The following table collects band gaps for 7 crystals of space group P4_12_12 that contain oxygen. These are calculated values, obtained with HSE06@PBE using GPAW 26.7.0. These calculations start from structures that had been relaxed with PBEsol, not with the method used for the values themselves. We should keep in mind that the mean atomic mass is taken from the formula. It is not a calculated result.

| crystal | mean atomic mass (u) | band gap (eV) |
|---|---|---|
| CO2 | 14.7 | 9.07 |
| SiO2 | 20.0 | 7.37 |
| LiAlO2 | 16.5 | 6.44 |
| NaAlO2 | 20.5 | 5.37 |
| LiGaO2 | 27.2 | 5.04 |
| TeO2 | 53.2 | 3.99 |
| LiInO2 | 38.4 | 3.20 |

Of all the crystals listed, CO2 has the largest band gap, at 9.07 eV. The smallest band gap belongs to LiInO2, at 3.20 eV. The band gap and the mean atomic mass tend to move in opposite directions: where the band gap is larger, the mean atomic mass is mostly lower. We should not read too much into this tendency. For SiO2 the band gap is 7.37 eV and for LiAlO2 it is 6.44 eV, so SiO2 has the larger band gap. Its mean atomic mass, however, is higher, at 20.0 u against 16.5 u. A clear trend appears in LiAlO2 6.44 eV, LiGaO2 5.04 eV, LiInO2 3.20 eV, where only one element changes down a group: the band gap decreases from each crystal to the next.